**Density of states near the Fermi level and maximum atomic spin moment for films that contain iron**

14 films that contain iron, density of states near the Fermi level and maximum atomic spin moment. All values calculated with r2SCAN in the unnamed code. The crystal structures were relaxed beforehand with PBEsol.

```
crystal            crystal structure                     film  DOS within 0.2 eV of the Fermi level (states/eV per atom)  max. spin moment of an atom (μB)
FeNi3(100)                    I4/mmm                    7.0 Å                                                      0.855                               3.2
AlFe(110)                  CsCl type                    8.3 Å                                                      0.625                               2.6
FeMoSi2(001)                    P2_1                    9.4 Å                                                      0.565                               2.1
Fe2MoB4(001)                    Immm                    6.2 Å                                                      0.314                               2.0
Mg3Fe3Br2F10(100)                  –  10 Å, Br at the surface                                                      0.426                               3.5
FeCo(001)                       Imma                    7.9 Å                                                      0.553                               3.1
ThFe2Si2(100)                 I4/mmm                    6.0 Å                                                      0.713                               2.0
Mn2Fe2Co(010)                     Cm                    4.8 Å                                                      0.807                               3.6
CaFe2As2(100)                 I4/mmm                    7.9 Å                                                      0.545                               2.3
FeCo2Ru(001)                       –   8 Å, Ru at the surface                                                      0.680                               3.0
Fe2O3(0001)                     R-3c                    4.4 Å                                                      0.471                               3.2
Fe2Si(001)                    I4/mmm                    8.8 Å                                                      0.778                               2.6
FeNi3B4(010)                    Amm2                    7.1 Å                                                      0.350                               2.1
ThFe2SiC(100)                   Cmcm                    7.7 Å                                                      0.634                               1.8
```

Maximum atomic spin moment: maximum 3.6 μB (Mn2Fe2Co(010)), minimum 1.8 μB (ThFe2SiC(100)). The data show no clear dependence of maximum atomic spin moment on density of states near the Fermi level. For FeCo(001) and CaFe2As2(100), density of states near the Fermi level is almost the same (0.553 states/eV per atom, 0.545 states/eV per atom), while maximum atomic spin moment is clearly not (3.1 μB, 2.3 μB).